The band gaps of crystals of three elements from calculations

For 17 crystals of three elements, we compute the band gaps with HSE06+D4, using the unnamed code, and collect the results in the table below. For the geometry, we rely on a prior relaxation with PBEsol. The formula of each crystal fixes its mean atomic mass, so this column is not a result of the calculations.

| crystal | structure | mean atomic mass (u) | band gap (eV) |
|---|---|---|---|
| NaCuO | I4/mmm | 34.18 | 2.66 |
| LiCuS | P4_2/mmc | 34.18 | 1.82 |
| Ga3In4As7 | R3m | 85.21 | 0.48 |
| In7SbAs6 | R3m | 98.22 | 0.00 |
| Ga4SbP3 | R3m | 61.70 | 0.50 |
| HgCdTe2 | P3m1 | 142.05 | 0.66 |
| InAgO2 | R-3m | 63.67 | 1.63 |
| Ca2BrCl3 | P-6m2 | 44.40 | 5.23 |
| CaZn3O4 | R3m | 37.53 | 2.68 |
| Cd2BrCl3 | P-6m2 | 68.51 | 2.40 |
| GaInN2 | R3m | 53.14 | 1.27 |
| LiCuO | I4/mmm | 28.83 | 2.23 |
| GaInAs2 | P3m1 | 83.60 | 0.46 |
| GaAlAs2 | P3m1 | 61.64 | 1.61 |
| Al2Ga3N5 | R3m | 33.32 | 3.61 |
| Ga7SbAs6 | R3m | 75.67 | 0.46 |
| Mg2BrCl3 | P-6m2 | 39.14 | 4.20 |

Of all the crystals here, Ca2BrCl3 shows the largest band gap, at 5.23 eV, while In7SbAs6 shows the smallest band gap, at 0.00 eV. Crystals with a larger band gap tend to have a lower mean atomic mass.

The trend breaks for Ca2BrCl3 and LiCuO. Although the band gap of Ca2BrCl3 is larger (5.23 eV, compared with 2.23 eV for LiCuO), the mean atomic mass of Ca2BrCl3 is higher (44.40 u, compared with 28.83 u). We find a further exception in Cd2BrCl3 and GaInN2. Although Cd2BrCl3 has the larger band gap (2.40 eV for Cd2BrCl3, 1.27 eV for GaInN2), its mean atomic mass of 68.51 u is higher than the 53.14 u of GaInN2. The mean band gap is 3.94 eV for the 3 crystals that contain chlorine, compared with 1.43 eV for the rest of the table.